# Calculated longitudinal speed of sound and maximum zone-centre phonon frequency without LO shift for crystals that contain selenium

For 9 crystals that contain selenium, the table gives longitudinal speed of sound and maximum zone-centre phonon frequency without LO shift. Everything in it was computed with PBEsol in VASP 6.6.1.

| crystal | longitudinal speed of sound (km/s) | max. phonon at Γ, no LO shift (cm⁻¹) |
|---|---|---|
| B2SeC (I-42d) | 9.615 | 980.4 |
| Cu2B2SeS3 (C2) | 6.617 | 647.3 |
| ZnAlAsSe (R3m) | 5.017 | 363.6 |
| AlInSe3 (R-3) | 4.359 | 307.7 |
| Cd5Te2SeS2 (R3m) | 3.547 | 279.4 |
| Cs2Se3 (Cmc2_1) | 2.173 | 241.7 |
| ZnSe (P4_2/mnm) | 4.074 | 234.3 |
| InCd2AuSe4 (I-42m) | 3.383 | 201.8 |
| BiSbTe2Se (C2) | 2.221 | 176.8 |

Broadly, the crystals with a higher longitudinal speed of sound are the ones with a higher maximum zone-centre phonon frequency without LO shift, though there are exceptions. It doesn't hold for InCd2AuSe4 and Cs2Se3. With 3.383 km/s against 2.173 km/s, InCd2AuSe4 has the higher longitudinal speed of sound of the two, yet its maximum zone-centre phonon frequency without LO shift (201.8 cm⁻¹) is lower than that of Cs2Se3 (241.7 cm⁻¹). At the top end for maximum zone-centre phonon frequency without LO shift is B2SeC with 980.4 cm⁻¹. At the bottom is BiSbTe2Se with 176.8 cm⁻¹.